# Computed values of density and mean nearest-neighbour distance for crystals of four elements

For this report, the density and mean nearest-neighbour distance of 11 crystals of four elements were calculated with PBE using CP2K, and the results are collected in the following table. The column for mean atomic mass follows from the formula alone and is therefore not a calculated result.

| crystal | structure | mean atomic mass (u) | density (g/cm³) | mean nearest-neighbour distance (Å) |
|---|---|---|---|---|
| Ta2NbRuO8 | Cmmm | 57 | 8.094 | 2.0104 |
| Rb2TaNbO6 | I4mm | 54 | 5.294 | 2.0964 |
| HfCoNi2Si4 | Pm | 58 | 7.274 | 2.3395 |
| Ni2Pt2SiGe3 | Pm | 94 | 10.357 | 2.3964 |
| Ni3Pd3SiGe2 | Pm | 74 | 8.948 | 2.4020 |
| PdPtSiGe | Pmn2_1 | 101 | 10.350 | 2.4811 |
| Hf2Fe4SnC | P4/mmm | 89 | 11.082 | 2.5542 |
| Hf3CoPd2Ge3 | Amm2 | 114 | 11.410 | 2.5680 |
| Ba2CuTeO2 | P4/mmm | 83 | 5.948 | 2.5752 |
| GaIn2Sb2P | Imm2 | 96 | 5.112 | 2.6765 |
| ZnPbTeS | Pmmn | 108 | 6.591 | 2.6876 |

The mean nearest-neighbour distance ranges from 2.0104 Å for Ta2NbRuO8, which has the smallest mean nearest-neighbour distance, up to 2.6876 Å for ZnPbTeS, which has the largest mean nearest-neighbour distance. There is a tendency in the table for a higher mean atomic mass to go together with a larger mean nearest-neighbour distance, even if not every crystal fits it. An example that breaks the trend is PdPtSiGe, whose mean atomic mass of 101 u is higher than the 83 u of Ba2CuTeO2, but whose mean nearest-neighbour distance of 2.4811 Å is smaller than the 2.5752 Å of Ba2CuTeO2.